Densities of states near the Fermi level for a set of crystals that contain tungsten

This section reports the densities of states near the Fermi level of 11 crystals that contain tungsten. The values were computed at the LDA level using GPAW. The structures were not relaxed at the level used here. They were relaxed beforehand with r2SCAN. Unlike the other columns, the mean atomic mass comes from the formula alone.

```
crystal   structure  mean atomic mass (u)  DOS within 0.2 eV of the Fermi level (states/eV per atom)
TaCo6W       P4/mmm                  89.8                                                        1.0
TiWSiC          R3m                  68.0                                                        0.7
Zr3WSi2        Fmm2                  85.6                                                        0.6
TaW4Mo3        Cmmm                 150.5                                                        0.5
TiVWC2          R3m                  61.3                                                        0.5
Hf2VWC4        C2/m                  80.0                                                        0.4
ScWO4          Cmmm                  48.8                                                        0.4
Hf2NbWC4       C2/m                  85.2                                                        0.3
Hf2TaWC4       C2/m                  96.2                                                        0.3
WMoAs2P2         Cm                  81.9                                                        0.2
WB2        P6_3/mmc                  68.5                                                        0.1
```

The mean atomic mass does not follow the density of states near the Fermi level in any evident way. The density of states near the Fermi level ranges from 0.1 states/eV per atom for WB2 to 1.0 states/eV per atom for TaCo6W.